Band gap, formation energy, lattice parameter a and density across crystals of space group P3m1 that contain selenium

This table gives band gap, formation energy, lattice parameter a and density for 7 crystals of space group P3m1 that contain selenium. Calculations done in VASP at the LAK level.

| crystal | band gap (eV) | formation energy (eV/atom) | a (Å) | density (g/cm³) |
|---|---|---|---|---|
| BaTiSe3 | 0.71 | -1.294 | 4.6253 | 5.0 |
| Cd6Te3Se2S | 0.58 | -0.714 | 4.5376 | 5.2 |
| Mn2TeSe | 0.93 | -0.759 | 4.4041 | 4.3 |
| Zn2TeSe | 1.16 | -0.722 | 4.2229 | 5.2 |
| MgZnSe2 | 2.54 | -1.155 | 4.1395 | 4.1 |
| MgZnSeS | 2.69 | -1.234 | 4.0272 | 3.6 |
| MgZn2SeS2 | 2.56 | -1.231 | 3.9791 | 3.7 |

BaTiSe3 has the largest lattice parameter a in the table, 4.6253 Å. MgZn2SeS2 has the smallest, 3.9791 Å. Where the lattice parameter a is larger, the band gap is mostly smaller. Compare BaTiSe3 and Cd6Te3Se2S. BaTiSe3 has the larger lattice parameter a, 4.6253 Å against 4.5376 Å. But its band gap is larger, 0.71 eV against 0.58 eV. Mean lattice parameter a for the 4 crystals that contain zinc: 4.0922 Å. For the rest: 4.5223 Å.

A calculation like this does not prove a crystal can be made. Some entries here are paper crystals only.